Table of substitution energy and change in volume per atom for bismuth-doped crystals that contain sulfur

We computed the substitution energy and change in volume per atom of 14 bismuth-doped crystals that contain sulfur with PBE+D3(BJ) in VASP 6.6.1. The values are listed below.

```
crystal     crystal structure                                                                defect  substitution energy (eV)  change in volume (%)
Sn2TeSeS2                P3m1    Bi-doped, −2% biaxial strain in the (0001) plane, cell of 24 atoms                     -0.13                  2.69
Sb4Te3S3                   Cm                                            Bi-doped, cell of 30 atoms                      0.54                 -0.43
ReMoSn2S8                Pmm2                                            Bi-doped, cell of 24 atoms                      0.69                  1.21
Sn2SeS3                  P2/m                                            Bi-doped, cell of 24 atoms                      1.38                  1.64
Ga4Te3S                  P3m1                                            Bi-doped, cell of 32 atoms                      1.45                  2.07
TiSnS4                   P3m1                                            Bi-doped, cell of 24 atoms                      1.56                  1.58
WMoSeS3                  P3m1                                            Bi-doped, cell of 24 atoms                      2.10                  2.05
MoS2                 P6_3/mmc  Bi-doped, +3.6% biaxial strain in the (0001) plane, cell of 24 atoms                      2.34                  2.27
ZrPtS4                   P3m1                                            Bi-doped, cell of 24 atoms                      4.88                 -0.06
VWS4                    P-6m2                                            Bi-doped, cell of 24 atoms                      5.04                  5.66
W2Mo2Se5S3               P3m1                                            Bi-doped, cell of 36 atoms                      5.13                  3.16
VW2MoS8                  Pmm2                                            Bi-doped, cell of 24 atoms                      5.18                  5.72
WSeS                    P-6m2                                            Bi-doped, cell of 24 atoms                      5.25                  5.35
WMo3S8                   Pmm2                                            Bi-doped, cell of 24 atoms                      6.31                  5.15
```

The substitution energy is highest for Bi-doped WMo3S8 (6.31 eV) and lowest for Bi-doped Sn2TeSeS2 (-0.13 eV). Looking down the table, one sees that the substitution energy mostly follows the change in volume per atom: crystals with a larger change in volume per atom usually have a higher substitution energy. Bi-doped Sn2TeSeS2 is an exception to this trend: its change in volume per atom is larger than that of Bi-doped ZrPtS4 (2.69 % against -0.06 %), yet its substitution energy is lower (-0.13 eV against 4.88 eV). If the table is split into the 6 crystals that contain tungsten and the others, the mean substitution energy is 4.83 eV for the first group and 1.59 eV for the second.